All entries are calculated values: the band gap and ionisation energy of 16 films that contain silicon, computed with r2SCAN using GPAW. Prior to these calculations, all structures were relaxed with PBE.

```
crystal,crystal structure,film,band gap (eV),ionisation energy (eV)
SiSe2(110),I-42d,12.1 Å,2.281,6.474
Si2GeC(100),Pmn2_1,8.6 Å,0.531,4.959
SiC(110),zinc blende,"7.7 Å, H-capped",2.474,5.316
SiGe3Sn2(010),Cm,"8.5 Å, H-capped",1.226,4.772
LiSi2N3(110),–,"9 Å, Li at the surface",4.174,5.739
SiGeSn(010),Cm,"4.2 Å, H-capped",2.145,5.156
Mg3Si3Se2O7(001),–,"7 Å, Se at the surface",1.460,5.184
SiO2(001),P4_12_12,12.4 Å,4.311,8.438
Si3GeSn2(010),Cm,"4.1 Å, H-capped",2.040,5.128
Si3Sn(11-20),R3m,"8.1 Å, H-capped",1.385,4.830
HfSiSe(100),P4/nmm,7.1 Å,0.290,5.030
Si2Sn(11-20),P-3m1,"4.1 Å, H-capped",2.225,5.248
SiGe3(11-20),P3m1,"6.0 Å, H-capped",2.193,5.213
SiGe(10-10),wurtzite,"10.3 Å, H-capped",1.068,4.575
SiGe5(010),Imm2,"18.2 Å, H-capped",0.743,4.516
LiAgSi4N6(110),–,"9 Å, Ag at the surface",2.269,4.750
```

Ionisation energy and band gap are positively correlated in this set: crystals whose ionisation energy is higher mostly have a larger band gap. One exception concerns Mg3Si3Se2O7(001) and LiAgSi4N6(110). The ionisation energy is higher for Mg3Si3Se2O7(001) (5.184 eV) than for LiAgSi4N6(110) (4.750 eV), whereas the band gap is smaller for Mg3Si3Se2O7(001) (1.460 eV) than for LiAgSi4N6(110) (2.269 eV). The ionisation energy ranges from 4.516 eV for SiGe5(010) to 8.438 eV for SiO2(001).